# Crystals that contain rhodium: density and mean nearest-neighbour distance

We calculate the density and mean nearest-neighbour distance of 8 crystals that contain rhodium with PET-OMat-S, using UPET, and collect the values in the table below.

```
crystal    structure  density (g/cm³)  mean nearest-neighbour distance (Å)
FeRh2Sn      Heusler             10.3                                2.712
RhMo            R-3m             11.1                                2.754
CoRh       CsCl type             10.3                                2.569
Al3NiCuRh       P4mm              6.5                                2.547
Co3Rh           Cmmm              9.8                                2.556
Al2RhIr      Heusler             10.6                                2.606
Cu2AgRh         Pmm2              9.9                                2.643
MnFeRhSi       F-43m              8.3                                2.508
```

The mean nearest-neighbour distance and the density largely go together: a larger mean nearest-neighbour distance usually comes with a higher density. The tendency does not hold for FeRh2Sn and Al2RhIr. With 2.712 Å against 2.606 Å, FeRh2Sn has the larger mean nearest-neighbour distance, yet its density is lower: 10.3 g/cm³ against 10.6 g/cm³.